The table below gives the lattice parameter a and formation energy of 9 crystals of space group Pnma that contain palladium, calculated with PET-OMAD-S in UPET. Do not confuse the mean atomic mass with the calculated values. It is taken from the formula.

```json
[
  {"crystal": "ScPdSi", "a (Å)": 6.53, "mean atomic mass (u)": 59.82, "formation energy (eV/atom)": -1.07},
  {"crystal": "HfPdSi", "a (Å)": 6.53, "mean atomic mass (u)": 104.33, "formation energy (eV/atom)": -1.02},
  {"crystal": "NbPdSi", "a (Å)": 6.37, "mean atomic mass (u)": 75.80, "formation energy (eV/atom)": -0.77},
  {"crystal": "TaPdSi", "a (Å)": 6.38, "mean atomic mass (u)": 105.15, "formation energy (eV/atom)": -0.69},
  {"crystal": "GaPd2", "a (Å)": 5.47, "mean atomic mass (u)": 94.19, "formation energy (eV/atom)": -0.67},
  {"crystal": "PdSi", "a (Å)": 5.56, "mean atomic mass (u)": 67.25, "formation energy (eV/atom)": -0.63},
  {"crystal": "PdSn", "a (Å)": 6.12, "mean atomic mass (u)": 112.56, "formation energy (eV/atom)": -0.58},
  {"crystal": "InPd2", "a (Å)": 5.63, "mean atomic mass (u)": 109.22, "formation energy (eV/atom)": -0.53},
  {"crystal": "PdGe", "a (Å)": 5.72, "mean atomic mass (u)": 89.53, "formation energy (eV/atom)": -0.52}
]
```

The series PdSi 5.56 Å, PdGe 5.72 Å, PdSn 6.12 Å swaps one element for its heavier neighbour in the same group, and the lattice parameter a rises throughout. In most cases, going to a crystal with a larger lattice parameter a brings a lower formation energy. A counterexample is PdGe, which has a larger lattice parameter a than GaPd2 (5.72 Å against 5.47 Å) and still a formation energy that is higher (-0.52 eV/atom against -0.67 eV/atom). If we split the table, the 5 crystals that contain silicon average 6.27 Å in lattice parameter a, and the rest average 5.73 Å.